For 12 crystals with the bcc structure, the density and volume per atom listed in the table are results of calculations carried out with GPAW 26.7.0 at the PBEsol+D3 level.

```
crystal,density (g/cm³),volume per atom (Å³)
Ni,9.44,10.32
Fe,8.65,10.72
Zn,7.94,13.67
Pd,12.38,14.28
W,19.88,15.36
Ti,5.05,15.75
Ag,10.98,16.32
Au,19.18,17.05
Sn,7.80,25.27
Sb,7.92,25.52
Pb,12.00,28.68
Bi,11.86,29.27
```

At one end of the range of volumes per atom stands Bi with 29.27 Å³, at the other Ni with 10.32 Å³. The densities do not follow the volumes per atom in any recognisable way across these crystals. Throughout, density is obtained as the mean atomic mass over the volume per atom, where a mass in u divided by a volume in Å³ is converted to g/cm³ by the factor 1.6605.